The table lists the outward shift of the neighbours and maximum shift of a host atom of 9 selenium vacancies, all calculated with LDA in CP2K.

```
crystal,crystal structure,defect,mean outward shift of neighbours (Å),max. shift of a host atom (Å)
Al2GaInSe6,R3,"Se vacancy (site 1 of 2), cell of 29 atoms",-0.051,1.233
Cd2TeSe,C222,"Se vacancy (site 2 of 2), cell of 23 atoms",-0.285,0.832
Se,P3_121,"Se vacancy, cell of 26 atoms",-0.072,0.179
Al2Se3,Cc,"Se vacancy (site 3 of 3), cell of 29 atoms",0.072,1.168
MoTeSe,P-6m2,"Se vacancy, cell of 23 atoms",-0.012,0.041
Mo2TeSe3,P3m1,"Se vacancy (site 3 of 3), cell of 23 atoms",-0.029,0.040
Ge4Se3S,–,"Se vacancy (site 2 of 3), sheet, cell of 31 atoms",-0.222,0.566
Bi4Se3,R-3m,"Se vacancy (3-fold site), cell of 27 atoms",-0.126,0.133
Ge3TeSeS,Cm,"Se vacancy, cell of 23 atoms",-0.231,0.555
```

Of the crystals in the table, the Se vacancy in Al2Se3 had the largest outward shift of the neighbours, at 0.072 Å, and the Se vacancy in Cd2TeSe the smallest, at -0.285 Å. In this set of crystals, the outward shift of the neighbours gave no clear indication of the maximum shift of a host atom.